# Films with (10-10) faces that contain antimony and their surface energy and mean nearest-neighbour distance

The surface energy and mean nearest-neighbour distance of 10 films with (10-10) faces that contain antimony follow. They were calculated with UPET, using PET-OMAD-S.

| crystal | crystal structure | film | surface energy (J/m²) | mean nearest-neighbour distance (Å) |
|---|---|---|---|---|
| PtSb2(10-10) | P-3m1 | 10.4 Å | 0.87 | 2.62 |
| PtSb(10-10) | NiAs type | 14.6 Å | 0.67 | 2.72 |
| AlSb(10-10) | wurtzite | 3.8 Å | 0.51 | 2.62 |
| Al2Ga3InSb6(10-10) | P31m | 19.7 Å | 0.50 | 2.65 |
| CuAuSb2(10-10) | P-3m1 | 7.4 Å | 0.47 | 2.63 |
| GaSb(10-10) | wurtzite | 11.2 Å | 0.45 | 2.62 |
| In6Sb5P(10-10) | P-3m1 | 3.7 Å | 0.44 | 2.90 |
| NaSnSb(10-10) | P6_3mc | 3.7 Å | 0.44 | 2.86 |
| CaHgSb(10-10) | P-62m | 20.7 Å | 0.32 | 3.02 |
| LiSbTe2(10-10) | P-3m1 | 11.1 Å | 0.31 | 2.90 |

- As a rule, the surface energy is lower where the mean nearest-neighbour distance is larger. The rule is not strict.
- An exception: PtSb(10-10) has a larger mean nearest-neighbour distance than GaSb(10-10) (2.72 Å against 2.62 Å). Its surface energy is higher all the same (0.67 J/m² against 0.45 J/m²).
- Compare PtSb2(10-10) and CuAuSb2(10-10). Mean nearest-neighbour distance: 2.62 Å and 2.63 Å. Surface energy: 0.87 J/m² and 0.47 J/m². Similar mean nearest-neighbour distance, different surface energy.